**Worked example: the formation energy and density of crystals that contain niobium**

The following table gives calculated values for the formation energy and density of 12 crystals that contain niobium. The calculations were carried out in the unnamed code with r2SCAN. The mean atomic mass is included for comparison. It is fixed by the formula and is not a computed result.

```
crystal   structure  formation energy (eV/atom)  density (g/cm³)  mean atomic mass (u)
Ta6Nb          C2/m                      0.0027            15.50                   168
NbMoN2        P-31m                     -0.8280             8.67                    54
HfNbAlN3       P3m1                     -1.3897             9.09                    57
NbSi3C4        P3m1                     -0.1367             4.14                    28
Hf3NbO8        Cmmm                     -3.4059             9.81                    63
Y3NbO7         Cmcm                     -3.6317             5.46                    43
TaNb5N6       P-62m                     -1.3046             9.48                    61
NbPd2          Immm                     -0.4439            10.87                   102
NbGe3O8        Cmmm                     -1.5115             6.35                    37
Hf2NbVN4        P-1                     -1.5569            10.61                    70
Nb5MoN6       P-31m                     -1.0376             8.35                    54
Ta5NbN6       P-62m                     -1.2576            14.11                    90
```

Among these crystals, the formation energy is highest for Ta6Nb and lowest for Y3NbO7, with values of 0.0027 eV/atom and -3.6317 eV/atom respectively. If we compare density and formation energy, no consistent pattern emerges in this set. It is useful to divide the table into two groups. For the 3 crystals that contain oxygen, the mean formation energy is -2.8497 eV/atom. For the other crystals it is -0.8836 eV/atom.